Calculated change in volume per atom and gap between filled and empty levels of point defects in crystals that contain oxygen

What follows is a set of 6 point defects in crystals that contain oxygen, with the change in volume per atom and gap between filled and empty levels of each worked out by calculation with HSE12s in the unnamed code.

| crystal | crystal structure | defect | change in volume (%) | gap between filled and empty levels (eV) |
|---|---|---|---|---|
| CaMoO4 | I4_1/a | Sc-doped, cell of 48 atoms | -2.9 | 0.0 |
| BiSeO | I4/mmm | S-doped, cell of 30 atoms | -0.8 | 1.1 |
| BaBiO3 | R-3 | Se-doped, cell of 30 atoms | 5.7 | 1.2 |
| ZrSiO4 | I4_1/amd | Sb-doped, cell of 48 atoms | 0.4 | 1.3 |
| ZnO | zinc blende | Mn-doped, cell of 54 atoms | 0.5 | 2.3 |
| SiO2 | C2/c | Se-doped, cell of 24 atoms | 2.5 | 5.8 |

No crystal in the table has a change in volume per atom above that of Se-doped BaBiO3, which comes to 5.7 %, and none falls below that of Sc-doped CaMoO4, at -2.9 %. Where the change in volume per atom is larger, the gap between filled and empty levels is usually larger as well. The comparison of Se-doped BaBiO3 with Mn-doped ZnO goes against the trend. With 5.7 % to 0.5 %, Se-doped BaBiO3 has the larger change in volume per atom, but with 1.2 eV to 2.3 eV, its gap between filled and empty levels is the smaller of the two.